**Crystals that contain oxygen: band gaps**

The table lists the band gaps of 9 crystals that contain oxygen, calculated with PBEsol in VASP. Unlike the other columns, the mean atomic mass was obtained from the formula alone.

```
crystal,structure,mean atomic mass (u),band gap (eV)
Ba2NdNbO6,C2/m,61,0.54
NaSr6LiIr2O12,R32,51,0.00
Ce3HfO8,P4/mmm,61,1.90
KSmO2,P6_3/mmc,55,0.00
K5AuI2O2,Pbam,68,2.05
SrZr2PbO6,I-42m,57,3.34
LaTiAl2O6,I-42m,34,0.00
Sr3Co2Cl2O5,I4/mmm,44,0.00
YAgO2,R-3m,57,2.57
```

Crystals with a higher mean atomic mass mostly had a larger band gap as well. Against this tendency, the band gap of Ba2NdNbO6 (0.54 eV) was smaller than that of SrZr2PbO6 (3.34 eV), even though its mean atomic mass was higher (61 u against 57 u). The comparison of Ce3HfO8 with YAgO2 gave another exception. Ce3HfO8 had the higher mean atomic mass, at 61 u against 57 u, and yet its band gap was smaller, at 1.90 eV against 2.57 eV.